Calculations with PBEsol in the unnamed plane-wave code gave the distance to the site's neighbours and density of states near the Fermi level listed here for 18 point defects in crystals that contain platinum.

| crystal | crystal structure | defect | mean distance to neighbours (Å) | DOS within 0.4 eV of the Fermi level (states/eV per atom) |
|---|---|---|---|---|
| ThPt2 | cubic Laves | La-doped, cell of 24 atoms | 3.25 | 0.7 |
| Zr2PtIr3Si4 | P-4m2 | Ti-doped, cell of 30 atoms | 3.09 | 0.4 |
| GaPt5P | P4/mmm | Pb-doped, cell of 28 atoms | 2.87 | 0.2 |
| AgAu2Pt3 | C2 | 16.7% Li | 2.79 | 0.6 |
| PdPtGe | Pm | Bi-doped, cell of 27 atoms | 2.78 | 0.2 |
| AgPt3 | Cu3Au type | Ir-doped, cell of 32 atoms | 2.77 | 0.9 |
| In2Pt | antifluorite | Mg-doped, cell of 24 atoms | 2.76 | 0.4 |
| VPt3 | I4/mmm | Au-doped, cell of 32 atoms | 2.76 | 0.9 |
| Ti2PdPt9 | P4/mmm | Ni-doped, cell of 24 atoms | 2.72 | 0.8 |
| TiPt3 | Cu3Au type | Mn-doped, cell of 32 atoms | 2.72 | 0.6 |
| PtTeSe | Cm | Br-doped, cell of 27 atoms | 2.69 | 0.4 |
| AlPt | P2_13 | Zn-doped, cell of 32 atoms | 2.69 | 0.1 |
| PtGe | Pnma | Sn-doped, cell of 32 atoms | 2.68 | 0.3 |
| PtRh | R-3m | 6.25% Ni | 2.68 | 1.6 |
| Al2Pt | antifluorite | 12.5% Zn | 2.59 | 0.4 |
| FeCo3Ni3Pt | P-4m2 | Mn-doped, cell of 32 atoms | 2.56 | 1.1 |
| MnPt5P | P4/mmm | Ag-doped, cell of 28 atoms | 2.55 | 0.4 |
| MgPt5P | P4/mmm | C-doped, cell of 28 atoms | 2.40 | 0.5 |

- At the top of the range in distance to the site's neighbours stood La-doped ThPt2 with 3.25 Å, and at the bottom C-doped MgPt5P with 2.40 Å.
- No clear relation between distance to the site's neighbours and density of states near the Fermi level showed up in this table.
- Br-doped PtTeSe (2.69 Å) and PtRh with 6.25% Ni (2.68 Å) were close in distance to the site's neighbours but far apart in density of states near the Fermi level, at 0.4 states/eV per atom and 1.6 states/eV per atom.